# Table of defect formation energy, outward shift of the neighbours and maximum shift of a host atom for point defects in crystals that contain nitrogen

The table below lists the defect formation energy, outward shift of the neighbours and maximum shift of a host atom of 8 point defects in crystals that contain nitrogen, calculated with PBE in VASP.

| crystal | crystal structure | defect | defect formation energy (eV) | mean outward shift of neighbours (Å) | max. shift of a host atom (Å) |
|---|---|---|---|---|---|
| AlGaPN | P3m1 | Al-on-Ga antisite, cell of 36 atoms | -1.22 | -0.07 | 0.074 |
| In2AsN | R3m | As vacancy, cell of 27 atoms | -0.04 | -0.19 | 0.454 |
| Al5GaN6 | R3 | Ga-on-Al antisite (site 3 of 3), cell of 48 atoms | 1.94 | 0.05 | 0.061 |
| ScGaN2 | R-3m | N vacancy, +1% biaxial strain in the (0001) plane, cell of 27 atoms | 3.10 | 0.05 | 0.066 |
| TaNb5N6 | Pmm2 | Nb vacancy (site 1 of 3), cell of 23 atoms | 3.68 | 0.09 | 0.117 |
| SiGeSnN4 | P2_1/m | N-on-Ge antisite, cell of 28 atoms | 6.90 | -0.09 | 0.472 |
| Ge2SiN4 | I-42d | Ge vacancy, cell of 27 atoms | 7.77 | 0.06 | 0.123 |
| Sc5InN6 | P2/m | Sc vacancy (site 1 of 3), cell of 23 atoms | 9.20 | 0.14 | 0.140 |

As a rule, though with some exceptions, the crystals with the higher defect formation energies also have the larger outward shifts of the neighbours. For the N-on-Ge antisite in SiGeSnN4 (defect formation energy 6.90 eV, outward shift of the neighbours -0.09 Å) and the Ga-on-Al antisite in Al5GaN6 (defect formation energy 1.94 eV, outward shift of the neighbours 0.05 Å), the tendency fails: the higher defect formation energy belongs to the N-on-Ge antisite in SiGeSnN4, yet its outward shift of the neighbours is smaller. The outward shift of the neighbours ranges from -0.19 Å for the As vacancy in In2AsN to 0.14 Å for the Sc vacancy in Sc5InN6. Defect energies are for neutral defects, with atoms exchanged with the pure elements.